8 crystals that contain titanium were calculated with PBEsol in the unnamed code. The table gives their maximum zone-centre phonon frequency without LO shift, refractive index and birefringence.

| crystal | structure | max. phonon at Γ, no LO shift (cm⁻¹) | long-wavelength refractive index | birefringence, extraordinary less ordinary index |
|---|---|---|---|---|
| TiO2 | I4_1/amd | 618.37 | 2.58 | -0.112 |
| SrTiO3 | cubic perovskite | 533.72 | 2.51 | 0.000 |
| TiSiO4 | F-43m | 1068.52 | 1.61 | 0.000 |
| BaTiO3 | R3m | 517.27 | 2.45 | -0.091 |
| Ba2ZrTiO6 | Fm-3m | 778.84 | 2.38 | 0.000 |
| BaTiO3 | P4mm | 519.35 | 2.49 | -0.143 |
| TiO2 | rutile | 795.27 | 2.81 | 0.253 |
| SrTiO3 | I4/mcm | 820.44 | 2.52 | 0.006 |

The maximum zone-centre phonon frequency without LO shift ranges from 517.27 cm⁻¹ for BaTiO3 (R3m) to 1068.52 cm⁻¹ for TiSiO4. Crystals with a higher maximum zone-centre phonon frequency without LO shift mostly have a higher birefringence as well. The trend breaks for TiSiO4 and TiO2 (rutile). Although the maximum zone-centre phonon frequency without LO shift of TiSiO4 is higher, at 1068.52 cm⁻¹ against 795.27 cm⁻¹, its birefringence of 0.000 is lower than the 0.253 of TiO2 (rutile).